Using r2SCAN in VASP 6.6.1, the work function and surface energy were calculated for 15 films with (110) faces, and these values make up the table below.

```
crystal,crystal structure,film,work function (eV),surface energy (J/m²)
Ti4Al5Ag(110),P4/mmm,6.0 Å,4.2,1.72
TiFe(110),CsCl type,12.4 Å,4.5,2.93
Ta8Au(110),I4/mmm,13.6 Å,4.8,2.97
TaC(110),zinc blende,13.6 Å,4.1,2.38
Zr2Cu(110),I4/mmm,11.3 Å,3.8,1.84
BAs(110),zinc blende,5.1 Å,5.7,1.63
MgIr2Si(110),Heusler,6.3 Å,4.4,1.56
Cr2In(110),I4/mmm,6.4 Å,4.6,1.63
PdSn4(110),Ccce,11.2 Å,4.2,0.55
Ac(110),fcc,7.8 Å,2.7,0.72
Al2CoNi(110),P4/mmm,8.0 Å,4.9,2.04
AuSn(110),CsCl type,14.8 Å,4.4,0.39
ZrTi2CN2(110),I4mm,4.4 Å,2.6,1.64
TiSiGe(110),F222,8.4 Å,4.0,1.96
In2Au(110),antifluorite,6.9 Å,4.2,0.65
```

The surface energy does not follow the work function in any obvious pattern across this set of crystals. Of all the crystals in the table, BAs(110) has the largest work function at 5.7 eV, while ZrTi2CN2(110) has the smallest work function at 2.6 eV.